For 9 point defects in crystals that contain sulfur, the table gives the outward shift of the neighbours and gap between filled and empty levels as calculated with PBE. The calculations were run in the unnamed plane-wave code.

| crystal | crystal structure | defect | mean outward shift of neighbours (Å) | gap between filled and empty levels (eV) |
|---|---|---|---|---|
| Hg5Te2S3 | R3m | Hg vacancy (site 5 of 5), cell of 29 atoms | -0.4 | 0.000 |
| In4Se3S3 | R32 | In vacancy (site 1 of 2), cell of 29 atoms | -0.1 | 0.000 |
| Zn4Cd4Te7S | Cm | Zn vacancy (site 2 of 4), cell of 31 atoms | 0.0 | 0.000 |
| CdHgTeS | P3m1 | Te-on-S antisite, cell of 36 atoms | 0.2 | 0.000 |
| W2MoSeS5 | – | S-on-W antisite (next to 5 S and 1 Se), sheet, cell of 27 atoms | 0.1 | 0.351 |
| WS2 | – | S-on-W antisite, sheet, cell of 36 atoms | 0.1 | 0.497 |
| ZnCdSeS | P3m1 | Se-on-S antisite, cell of 36 atoms | 0.1 | 0.613 |
| Zn7HgSe2S6 | Cm | S vacancy (site 6 of 6), cell of 31 atoms | -0.1 | 1.388 |
| Ge4Se7S | C2 | Ge vacancy (next to 4 Se), cell of 35 atoms | -0.6 | 1.401 |

For the 3 crystals that contain tellurium, the average gap between filled and empty levels is 0.000 eV. For all the others it is 0.708 eV. I don't see a clear connection between the outward shift of the neighbours and the gap between filled and empty levels in these results.